For 10 crystals of four elements, the band gaps were calculated with HSE06, using VASP. The results are given in the table below. Structural relaxation was done in advance with PBE+D3(BJ), and these calculations start from the relaxed structures. The mean atomic mass column follows from the chemical formula and does not depend on the calculations.

| crystal | band gap (eV) | mean atomic mass (u) |
|---|---|---|
| KLiH2O2 (C2) | 5.01 | 13.34 |
| ZnCdAs2S6 (C2) | 2.64 | 52.00 |
| TiZnBi2O6 (P4mm) | 2.59 | 62.72 |
| NbBiSe2S2 (Pm) | 0.53 | 87.32 |
| HfWSe2S2 (P3m1) | 0.00 | 97.40 |
| PrBiTe2Cl2 (P4mm) | 1.83 | 112.67 |
| Bi2Sb2Te3S3 (C2/m) | 0.50 | 114.05 |
| ZnPbTeSe (R3m) | 0.91 | 119.79 |
| InBiTeSe2 (R3m) | 0.74 | 121.87 |
| Cd2BiPTe6 (P31m) | 0.00 | 123.04 |

The mean atomic mass and the band gap mostly move in opposite directions. A crystal with a higher mean atomic mass usually has a smaller band gap. One exception: InBiTeSe2 has a higher mean atomic mass than HfWSe2S2 (121.87 u against 97.40 u), while the band gap of InBiTeSe2 is larger (0.74 eV against 0.00 eV). Of the crystals in the table, 4 contain selenium. Their mean band gap is 0.55 eV, while the remaining crystals average 2.09 eV.